# Summary of calculated maximum shift of a host atom and defect formation energy in oxygen interstitials in crystals that contain oxygen

We calculated the maximum shift of a host atom and defect formation energy of 10 oxygen interstitials in crystals that contain oxygen with PBE, using the unnamed plane-wave code, and collect the results here.

```
crystal,crystal structure,defect,max. shift of a host atom (Å),defect formation energy (eV)
In2CuO4,spinel,"O interstitial, cell of 29 atoms",0.367,1.4
Y2Si2O7,C2/m,"O interstitial, cell of 34 atoms",0.462,1.5
LiCoO2,R-3m,"O interstitial, +2% biaxial strain in the (0001) plane, cell of 29 atoms",0.574,1.6
SrMoO4,I4_1/a,"O interstitial, cell of 25 atoms",0.587,1.4
Mn3O4,I4_1/amd,"O interstitial, cell of 29 atoms",0.633,-0.1
HfO2,P2_1/c,"O interstitial, cell of 25 atoms",0.676,7.0
CuO,P4_2/mmc,"O interstitial, cell of 33 atoms",0.689,1.7
IrO2,P4_2/mnm,"O interstitial, cell of 25 atoms",0.693,3.6
GeSnO4,Cmmm,"O interstitial, cell of 25 atoms",0.709,2.1
InAu7O4,C2/m,"O interstitial, cell of 37 atoms",2.082,-1.1
```

Knowing the defect formation energy of a crystal here tells you little about its maximum shift of a host atom. The maximum shift of a host atom spans from 0.367 Å for the O interstitial in In2CuO4 to 2.082 Å for the O interstitial in InAu7O4.

The defects are neutral, and their energies are for atoms exchanged with the pure elements.